I calculated the mean nearest-neighbour distance and density of states near the Fermi level of 10 crystals of three elements with HSE12, running the unnamed code, and set out the values in the table below.

```
crystal,structure,mean nearest-neighbour distance (Å),DOS within 0.2 eV of the Fermi level (states/eV per atom)
Fe2PtPb,F-43m,2.7576,0.295
TiTaAl4,Amm2,2.7004,0.300
GaFe2Pt,F-43m,2.6044,0.479
TiAlCu2,P4/mmm,2.5960,0.350
TiCu4Pt,F-43m,2.5167,0.220
TiCu4Ir,F-43m,2.5053,0.616
TiAlCo2,P4/mmm,2.4903,0.340
GaNi5P,P4/mmm,2.2883,0.085
V2GaC,P6_3/mmc,2.1605,0.374
Ta2VN3,R32,2.1534,0.021
```

The mean nearest-neighbour distance ranges from 2.1534 Å for Ta2VN3 to 2.7576 Å for Fe2PtPb. Between mean nearest-neighbour distance and density of states near the Fermi level the table shows no evident connection. The mean nearest-neighbour distance hardly distinguishes TiCu4Pt from TiCu4Ir, being 2.5167 Å and 2.5053 Å respectively. Their density of states near the Fermi level does: 0.220 states/eV per atom for TiCu4Pt, 0.616 states/eV per atom for TiCu4Ir.